Crystals of space group C2/m and their calculated maximum atomic spin moment and density of states near the Fermi level

For 7 crystals of space group C2/m, the table reports maximum atomic spin moment and density of states near the Fermi level as obtained from calculations with LDA. These calculations were carried out in SIESTA 5.4.2. Before these calculations, all structures had been relaxed with rVV10. Mean atomic masses are fixed by the composition. They do not depend on the calculations.

```json
[
  {"crystal": "Zr2MoSe6", "mean atomic mass (u)": 84, "max. spin moment of an atom (μB)": 0.001, "DOS within 0.2 eV of the Fermi level (states/eV per atom)": 0.662},
  {"crystal": "MoSn2Se6", "mean atomic mass (u)": 90, "max. spin moment of an atom (μB)": 0.000, "DOS within 0.2 eV of the Fermi level (states/eV per atom)": 0.635},
  {"crystal": "CoPS3", "mean atomic mass (u)": 37, "max. spin moment of an atom (μB)": 0.000, "DOS within 0.2 eV of the Fermi level (states/eV per atom)": 0.626},
  {"crystal": "Pt2MoS6", "mean atomic mass (u)": 75, "max. spin moment of an atom (μB)": 0.956, "DOS within 0.2 eV of the Fermi level (states/eV per atom)": 0.501},
  {"crystal": "VPt2S6", "mean atomic mass (u)": 70, "max. spin moment of an atom (μB)": 1.069, "DOS within 0.2 eV of the Fermi level (states/eV per atom)": 0.477},
  {"crystal": "CrPS3", "mean atomic mass (u)": 36, "max. spin moment of an atom (μB)": 2.702, "DOS within 0.2 eV of the Fermi level (states/eV per atom)": 0.372},
  {"crystal": "MnPSe3", "mean atomic mass (u)": 65, "max. spin moment of an atom (μB)": 4.415, "DOS within 0.2 eV of the Fermi level (states/eV per atom)": 0.293}
]
```

In most cases, a larger maximum atomic spin moment goes with a lower density of states near the Fermi level. Zr2MoSe6 runs against this tendency when compared with CoPS3. Its maximum atomic spin moment is larger, with 0.001 μB as opposed to 0.000 μB. Its density of states near the Fermi level, however, is higher, with 0.662 states/eV per atom as opposed to 0.626 states/eV per atom. A mean maximum atomic spin moment of 2.372 μB is found for the 3 crystals that contain phosphorus. The other crystals give a mean of 0.506 μB.